Crystals of three elements: band gap, bulk modulus and Young's modulus

Calculated here with r2SCAN in VASP: band gap, bulk modulus and Young's modulus of 15 crystals of three elements, one row per crystal.

| crystal | structure | band gap (eV) | bulk modulus (GPa) | Young's modulus (GPa) |
|---|---|---|---|---|
| Al2SbAs | P-3m1 | 0.00 | 77 | 75.98 |
| LuNiSb | half-Heusler | 0.29 | 106 | 169.83 |
| Sc3AlN4 | R-3m | 0.62 | 224 | 383.37 |
| CaMgGe | half-Heusler | 0.94 | 45 | 75.51 |
| HgAl2Se4 | spinel | 0.92 | 71 | 73.41 |
| NiRuSi | half-Heusler | 0.00 | 208 | 18.29 |
| Al10WMo | P312 | 0.00 | 137 | 257.90 |
| Ti3GaN4 | Pm-3m | 0.00 | 265 | 369.44 |
| TaMo3C4 | Pm-3m | 0.00 | 346 | 468.45 |
| Al3GaP4 | Pm | 1.96 | 89 | 130.52 |
| Hg3PbTe4 | Pm-3m | 0.00 | 48 | 44.03 |
| BeMoO4 | F-43m | 4.40 | 86 | 77.56 |
| Al4RhRu3 | Im-3m | 0.00 | 221 | 299.77 |
| Sc3PbC | Pm-3m | 0.00 | 103 | 195.15 |
| SrFeO3 | cubic perovskite | 0.00 | 157 | 256.91 |

Crystals with a higher Young's modulus tend to have a higher bulk modulus as well, though not in every case. Not every pair follows the tendency. The Young's modulus of Al3GaP4 is higher than that of NiRuSi (130.52 GPa versus 18.29 GPa), while its bulk modulus of 89 GPa is lower than the 208 GPa of NiRuSi. Looking down the Young's modulus column, the values run from 18.29 GPa for NiRuSi to 468.45 GPa for TaMo3C4.